Calculated values of the distance to the site's neighbours and density of states near the Fermi level are reported here for 6 point defects in crystals that contain palladium. All calculations were carried out in VASP 6.6.1 at the TPSS level.

```
crystal	crystal structure	defect	mean distance to neighbours (Å)	DOS within 0.4 eV of the Fermi level (states/eV per atom)
NiPd	R-3m	25% In	2.6703	1.2
BaPd2As2	P4/mmm	25% Sb	2.7653	0.5
ZnAl4Pd	R-3m	In-doped, cell of 24 atoms	2.7690	0.3
MgPd5P	P4/mmm	Cd-doped, cell of 28 atoms	2.8319	0.3
Zr2TiPdSi4	Pm	25% Ge	2.8411	0.4
AgAuPd2Sn2	P-3m1	Hg-doped, cell of 36 atoms	3.0350	0.3
```

Where the distance to the site's neighbours is larger, the density of states near the Fermi level is mostly lower. This tendency is not followed by Zr2TiPdSi4 with 25% Ge and In-doped ZnAl4Pd. Although Zr2TiPdSi4 with 25% Ge has the larger distance to the site's neighbours (2.8411 Å, compared with 2.7690 Å for In-doped ZnAl4Pd), its density of states near the Fermi level of 0.4 states/eV per atom is higher than the 0.3 states/eV per atom of In-doped ZnAl4Pd.